**Elastic constant C13, maximum zone-centre phonon frequency without LO shift, mean nearest-neighbour distance and elastic constant C44 computed for crystals that contain tellurium**

For 11 crystals that contain tellurium, elastic constant C13, maximum zone-centre phonon frequency without LO shift, mean nearest-neighbour distance and elastic constant C44 were computed at the PET-MAD-S 1.6+D3(BJ) level with UPET, as listed below.

```
crystal	C13 (GPa)	max. phonon at Γ, no LO shift (cm⁻¹)	mean nearest-neighbour distance (Å)	C44 (GPa)
ZnPbTeSe (R3m)	8.9	222.66	2.68	6.07
PTeI (P3m1)	10.2	323.41	2.79	11.46
GaInTeSe (P-6m2)	10.2	294.47	2.60	9.09
Ga8Te2Se5S (P3m1)	10.2	316.38	2.46	9.68
In2TeSe (R3m)	12.6	217.56	2.74	9.34
InGeTe3 (R-3)	13.0	285.06	2.63	9.43
BiSb3Te5Se (R3m)	20.9	186.47	3.00	20.87
BaLiTeF (P4/nmm)	28.2	378.96	2.71	31.33
GaCuTeS (R3m)	31.1	386.91	2.34	20.46
Mg2TeS (P3m1)	31.3	353.90	2.53	16.06
Hg2TeS (P3m1)	33.5	243.24	2.62	10.69
```

BaLiTeF has the highest elastic constant C44 in the table, 31.33 GPa, and ZnPbTeSe the lowest, 6.07 GPa. A higher elastic constant C13 tends to go with a higher elastic constant C44 in this set. Compare Hg2TeS with BiSb3Te5Se: elastic constant C13 33.5 GPa and 20.9 GPa, elastic constant C44 10.69 GPa and 20.87 GPa. Here the higher elastic constant C13 comes with the lower elastic constant C44. Another case is InGeTe3 against PTeI. The elastic constant C13 is 13.0 GPa for InGeTe3 and 10.2 GPa for PTeI, so InGeTe3 has the higher elastic constant C13. Its elastic constant C44, however, is lower, at 9.43 GPa compared with 11.46 GPa for PTeI. 3 entries contain indium. Their elastic constant C44 averages 9.29 GPa, compared with 15.83 GPa for the others. Calculations of this kind do not show whether all of these crystals can be made. Some of them exist only on paper.